## Summary of maximum atomic spin moment and degree of spin polarisation near the Fermi level in crystals of space group P3m1

For 10 crystals of space group P3m1, we calculated the maximum atomic spin moment and degree of spin polarisation near the Fermi level with revTPSS, using VASP, and collect the results here. Structural relaxation was done separately, with PBEsol. Mean atomic mass is set by the formula alone and is not a calculated quantity.

```
crystal,mean atomic mass (u),max. spin moment of an atom (μB),degree of spin polarisation (%)
CoCu,61.2,1.625,38
Ni2PBr,57.1,0.667,45
Co2RhRu,80.5,1.726,10
Fe3PtTe3Se,103.0,1.878,24
Cr3PtTe3Se,101.6,3.440,50
AlCo,43.0,1.347,48
CoNiPt,104.2,1.851,69
Ni2PCl,46.0,0.646,59
FeCoPd,73.7,2.769,72
Co2Ni3Pd,66.7,1.815,72
```

As the maximum atomic spin moment rises, the mean atomic mass mostly rises too, though not in every case. Despite a maximum atomic spin moment of 3.440 μB, larger than the 1.851 μB of CoNiPt, Cr3PtTe3Se has a mean atomic mass of 101.6 u, which is lower than the 104.2 u of CoNiPt.